# Table: volume per atom and density for crystals that contain oxygen

Runs with SevenNet-0+D3(BJ) in SevenNet give the volume per atom and density of 7 crystals that contain oxygen shown below. The mean atomic mass is not a calculated result. It follows from the formula.

| crystal | structure | volume per atom (Å³) | mean atomic mass (u) | density (g/cm³) |
|---|---|---|---|---|
| SiPbO4 | Cmmm | 10.840 | 49.88 | 7.64 |
| MgCdHgO3 | Cm | 15.318 | 64.22 | 6.96 |
| Mg3Zn4CdO8 | Pm | 12.548 | 35.93 | 4.75 |
| Sc2GaInO6 | Cm | 11.988 | 37.04 | 5.13 |
| HgO | zinc blende | 18.019 | 108.29 | 9.98 |
| Si3SnO8 | C2 | 14.641 | 27.58 | 3.13 |
| BaSrTiSnO6 | Pmmm | 13.229 | 48.75 | 6.12 |

As a rule, where the density is higher, the mean atomic mass is higher too. Exceptions exist, among them SiPbO4 and MgCdHgO3. The density of SiPbO4 is higher (7.64 g/cm³ versus 6.96 g/cm³), while its mean atomic mass is lower (49.88 u versus 64.22 u).

MgCdHgO3 has the heavier atoms but is still less dense than SiPbO4. Its atoms take up more room, 15.318 Å³ against 10.840 Å³. Density is mean atomic mass over volume per atom, so the larger volume accounts for the difference. Of all entries, HgO has the highest density, 9.98 g/cm³, and Si3SnO8 the lowest, 3.13 g/cm³.